Distance to the site's neighbours and density of states near the Fermi level of point defects in crystals that contain indium

Shown below are 12 point defects in crystals that contain indium with their distance to the site's neighbours and density of states near the Fermi level. All values were calculated with r2SCAN using the unnamed code.

| crystal | crystal structure | defect | mean distance to neighbours (Å) | DOS within 0.4 eV of the Fermi level (states/eV per atom) |
|---|---|---|---|---|
| NaIn2TlC2 | P-6m2 | Cd-doped, cell of 24 atoms | 3.635 | 0.27 |
| In | hcp | Mg-doped, cell of 36 atoms | 3.305 | 0.46 |
| Th3In5 | Cmcm | Cd-doped, cell of 32 atoms | 3.264 | 0.50 |
| La2GaIn | P4/mmm | Cu-doped, cell of 32 atoms | 3.227 | 0.64 |
| ZrTiInN | P-6m2 | Cd-doped, cell of 32 atoms | 3.086 | 0.45 |
| GaInTe2 | Pm | 16.7% Cd | 3.024 | 0.37 |
| InPt7 | Fm-3m | Ag-doped, cell of 32 atoms | 2.807 | 0.98 |
| InRh | CsCl type | 25% Ni | 2.762 | 0.54 |
| InNi | CsCl type | Sn-doped, cell of 32 atoms | 2.652 | 0.45 |
| Sc3InO | Pm-3m | S-doped, cell of 35 atoms | 2.389 | 0.70 |
| InAgS2 | P3m1 | Ti-doped, cell of 36 atoms | 2.361 | 0.18 |
| Zr3InN2 | P6_3/mmc | B-doped, cell of 36 atoms | 2.333 | 0.44 |

In this table, the distance to the site's neighbours and the density of states near the Fermi level show no clear relation to each other. The largest distance to the site's neighbours in the table belongs to Cd-doped NaIn2TlC2 (3.635 Å), the smallest to B-doped Zr3InN2 (2.333 Å). Ag-doped InPt7 and InRh with 25% Ni have nearly the same distance to the site's neighbours (2.807 Å and 2.762 Å) but clearly different values of the density of states near the Fermi level: 0.98 states/eV per atom and 0.54 states/eV per atom.